What follows is a table of 16 films that contain gallium. For each, the electron affinity, minimum direct gap and ionisation energy come from calculations with HSE06, carried out in VASP. The crystal structures used here had been relaxed beforehand with a different method, PBEsol.

| crystal | crystal structure | film | electron affinity (eV) | minimum direct gap (eV) | ionisation energy (eV) |
|---|---|---|---|---|---|
| Cs2Ga2Br3Cl3(110) | Fmm2 | 7.5 Å | 2.5 | 3.66 | 6.20 |
| Sc2GaInO6(10-10) | P-3m1 | 11.7 Å | 2.9 | 3.54 | 6.33 |
| Ga4InP5(11-20) | R3m | 3.9 Å | 3.5 | 2.74 | 5.98 |
| GaCuTeS(11-20) | R3m | 4.0 Å | 3.4 | 2.66 | 5.94 |
| AlGa2In2P5(010) | Imm2 | 4.0 Å | 3.3 | 2.49 | 5.83 |
| AlGa4P5(11-20) | R3m | 7.7 Å | 4.0 | 2.38 | 5.88 |
| GaAgSe2(110) | I-42d | 8.4 Å | 3.9 | 2.38 | 6.31 |
| Al2GaP3(11-20) | P3m1 | 7.7 Å | 4.1 | 2.25 | 6.13 |
| Ga3SbAs2(11-20) | P3m1 | 4.1 Å | 3.5 | 2.21 | 5.49 |
| AlGaPN(11-20) | P3m1 | 7.0 Å | 3.8 | 2.03 | 5.85 |
| GaInSbP(11-20) | P3m1 | 8.4 Å | 3.6 | 1.94 | 5.34 |
| Ga2Cu2Te3S(110) | – | 8 Å, S at the surface | 3.8 | 1.87 | 5.56 |
| GaAgTe2(110) | I-42d | 6.7 Å | 4.3 | 1.64 | 5.77 |
| VGaS4(110) | Cmcm | 16.9 Å | 3.4 | 1.60 | 4.94 |
| Ga2InSb3(11-20) | P3m1 | 8.8 Å | 3.8 | 1.57 | 4.95 |
| GaInAsP(11-20) | R3m | 6.1 Å | 4.5 | 1.17 | 5.47 |

The ionisation energy ranges from 4.94 eV for VGaS4(110) up to 6.33 eV for Sc2GaInO6(10-10). There is a general tendency in the table for a higher ionisation energy to go along with a larger minimum direct gap. Compare GaAgSe2(110) and Ga4InP5(11-20): the ionisation energy is higher for GaAgSe2(110) (6.31 eV, against 5.98 eV), while the minimum direct gap is smaller (2.38 eV, against 2.74 eV). Sc2GaInO6(10-10) and GaAgSe2(110) are a near match in ionisation energy (6.33 eV and 6.31 eV) but not in minimum direct gap, which is 3.54 eV for Sc2GaInO6(10-10) and 2.38 eV for GaAgSe2(110).